### Formation energy, density and minimum direct gap of crystals of space group I-4m2

The formation energy, density and minimum direct gap shown for these 12 crystals of space group I-4m2 are calculated values, obtained with PBEsol in VASP 6.6.1. No calculation is behind the mean atomic mass. The formula of each crystal determines it.

```
crystal     mean atomic mass (u)  formation energy (eV/atom)  density (g/cm³)  minimum direct gap (eV)
Cd5TeSe2S2                  91.2                      -0.532             5.43                    0.417
ZnCd4Se5                    91.0                      -0.571             5.60                    0.550
Mg2HgTe3                   105.3                      -0.587             5.18                    1.018
Mg2ZnTe3                    82.8                      -0.666             4.36                    1.751
B7P2N5                      14.8                      -0.704             3.36                    0.855
MgCd4S5                     63.4                      -0.778             4.33                    1.346
Y2ScInN4                    49.2                      -1.374             6.21                    0.729
GeO2                        34.9                      -1.601             3.32                    3.406
CsGaF4                      46.4                      -2.685             3.92                    5.650
ZrSiO4                      30.6                      -2.983             4.45                    3.482
ScNbO4                      33.6                      -3.168             4.28                    2.329
ZrTiO4                      33.8                      -3.312             4.40                    2.517
```

Of all the crystals listed, CsGaF4 has the largest minimum direct gap (5.650 eV) and Cd5TeSe2S2 the smallest minimum direct gap (0.417 eV). As a rule, though not without exceptions, the minimum direct gap is smaller where the formation energy is higher. One pair that goes against it is Mg2ZnTe3 and Y2ScInN4. Although Mg2ZnTe3 has the higher formation energy, -0.666 eV/atom compared with -1.374 eV/atom, its minimum direct gap of 1.751 eV is larger than the 0.729 eV of Y2ScInN4. Comparing CsGaF4 with ZrTiO4 gives one more exception. The higher formation energy belongs to CsGaF4, at -2.685 eV/atom against -3.312 eV/atom, but its minimum direct gap of 5.650 eV is still larger than the 2.517 eV of ZrTiO4. Averaged over the 3 crystals that contain cadmium, the minimum direct gap comes to 0.771 eV. For the others it is 2.415 eV.